**Distance to the site's neighbours and change in volume per atom of point defects in crystals that contain silicon**

This page collects the calculated distance to the site's neighbours and change in volume per atom of 16 point defects in crystals that contain silicon, obtained with PET-MAD-S 1.6 in UPET.

| crystal | crystal structure | defect | mean distance to neighbours (Å) | change in volume (%) |
|---|---|---|---|---|
| SiGe | R3m | 25% C | 2.1595 | -13.5 |
| SiC | R3m | 3.57% Sb | 2.0493 | 1.7 |
| ZnCu2SiTe4 | I-42m | Bi-doped, cell of 32 atoms | 2.6344 | 0.5 |
| SiGe3 | C2/m | 4.17% Al | 2.4288 | 0.2 |
| ZrTiSi4 | F222 | 16.7% Hf | 2.7462 | -0.3 |
| HfTiSi2 | R-3m | Nb-doped, cell of 32 atoms | 2.5574 | 0.2 |
| Ti5Si3 | P6_3/mcm | Al-doped, cell of 48 atoms | 2.7481 | 0.5 |
| SiGe2Sn | Pmn2_1 | In-doped, cell of 32 atoms | 2.6079 | -0.2 |
| WSi4C5 | R3m | P-doped, cell of 40 atoms | 1.8258 | -0.6 |
| NiPt3Si4 | Pm | Al-doped, cell of 32 atoms | 2.5248 | 0.2 |
| Si2Ge3Sn | P3m1 | 12.5% B | 2.1818 | -3.6 |
| SiGeSn2 | Pmm2 | 6.25% As | 2.6304 | -0.9 |
| SrSi2 | I4_1/amd | Ca-doped, cell of 30 atoms | 3.2638 | -1.1 |
| W2Si3Ge | Cmmm | Mo-doped, cell of 24 atoms | 2.6082 | -0.1 |
| TiSi2 | Fddd | 8.33% Hf | 2.7273 | 1.4 |
| NbNiSi | half-Heusler | Hf-doped, cell of 24 atoms | 2.4695 | 0.6 |

Across these crystals, distance to the site's neighbours and change in volume per atom do not follow each other in any clear way. The largest change in volume per atom belongs to SiC with 3.57% Sb at 1.7 %, the smallest change in volume per atom to SiGe with 25% C at -13.5 %.